**Calculated basal-plane Drude plasma energy and phonon-limited resistivity at 300 K for crystals of space group P4/mmm that contain ruthenium**

I ran r2SCAN calculations in the unnamed code for 16 crystals of space group P4/mmm that contain ruthenium. The table gives their basal-plane Drude plasma energy and phonon-limited resistivity at 300 K.

```
crystal   basal-plane Drude plasma energy (eV)  resistivity from phonons at 300 K (μΩ cm)
AlGaRu2                                  7.445                                        8.7
AlRu2Si                                  6.804                                        5.7
NbPtRu2                                  6.348                                       11.6
Ru2SiGe                                  6.182                                        5.0
Al3Cu2Ru                                 6.120                                        6.8
Al3PtRu2                                 6.108                                        7.3
Ti3Ru2W                                  6.001                                       11.2
Al3NiRu2                                 5.969                                        9.8
Ti3Ru2Mo                                 5.920                                       14.0
Al3Ni2Ru                                 5.900                                        9.0
Al3AuRu2                                 5.746                                        6.6
Al2CoRu                                  5.655                                        6.8
TiAlRu2                                  5.397                                       10.5
Al2PtRu                                  4.842                                        3.0
TiTaRu2                                  4.458                                       36.7
Ta2RuW                                   4.185                                       11.5
```

There is no clear link between basal-plane Drude plasma energy and phonon-limited resistivity at 300 K among these crystals. Split the table by whether the crystals contain titanium. The 4 that do average 18.1 μΩ cm in phonon-limited resistivity at 300 K, the others 7.7 μΩ cm.